We calculate the minimum optical phonon frequency and volume per atom of 12 crystals of four elements. We use MACE-MPA-0 and run the calculations in MACE. The table below shows the results.

| crystal | min. optical phonon at Γ (cm⁻¹) | volume per atom (Å³) |
|---|---|---|
| Al3CoNiCu (P3m1) | 115 | 12.153 |
| Sr2Au2AsP (P-6m2) | 53 | 24.369 |
| LaLuAl2O6 (P4/mmm) | -108 | 10.472 |
| SrYPd4C4 (F222) | -79 | 14.536 |
| Ca2ScTaO6 (I4/m) | -153 | 12.735 |
| BaMgCd2O4 (P4/mmm) | -226 | 15.643 |
| ZnCu2SnO4 (P-3m1) | 41 | 13.714 |
| Ba2BiPO6 (Fm-3m) | 63 | 14.066 |
| NaLuTi2O6 (Amm2) | 29 | 11.913 |
| GaCdCuO3 (P3m1) | -32 | 11.522 |
| HfZn4SiO8 (I-4) | 72 | 12.915 |
| ZrHf2CN2 (I4/mmm) | 106 | 12.017 |

Al3CoNiCu has the highest minimum optical phonon frequency in the table, at 115 cm⁻¹. BaMgCd2O4 has the lowest, at -226 cm⁻¹. We find no clear link between the minimum optical phonon frequency and the volume per atom in these crystals.

Read each negative number in this phonon table as an imaginary frequency. The structure with such a frequency is unstable in its present form. We cannot tell from these calculations whether all the crystals can be made. Some of them are so far only on paper.